For 9 films that contain indium, the surface energy and mean nearest-neighbour distance given here were calculated with PET-OMat-S, using UPET.

\begin{tabular}{lrrrr}
\hline
crystal & crystal structure & film & surface energy (J/m²) & mean nearest-neighbour distance (Å) \\
\hline
Ga2In2AsN3(11-20) & R3m & 7.1 Å & 0.694 & 2.035 \\
LuZnInNi(110) & F-43m & 9.1 Å & 0.953 & 2.692 \\
HfIn(010) & Pnma & 8.2 Å & 1.215 & 2.945 \\
InAgSe2(11-20) & R-3m & 5.9 Å & 0.478 & 2.714 \\
In2CS(11-20) & R3m & 7.7 Å & 0.710 & 2.262 \\
In2Ni(101) & I4/mcm & 4.2 Å & 0.665 & 2.623 \\
InGaZnO4(11-20) & R3m & 5.0 Å & 1.080 & 1.959 \\
In2Si2O7(110) & C2/m & 15.6 Å & 0.799 & 1.735 \\
GaIn2N3(100) & Cmc2\_1 & 15.6 Å & 1.389 & 2.032 \\
\hline
\end{tabular}

With 2.945 Å, HfIn(010) shows the largest mean nearest-neighbour distance of the set, while In2Si2O7(110), with 1.735 Å, shows the smallest. The surface energy does not appear to follow the mean nearest-neighbour distance in any systematic way for the crystals listed here.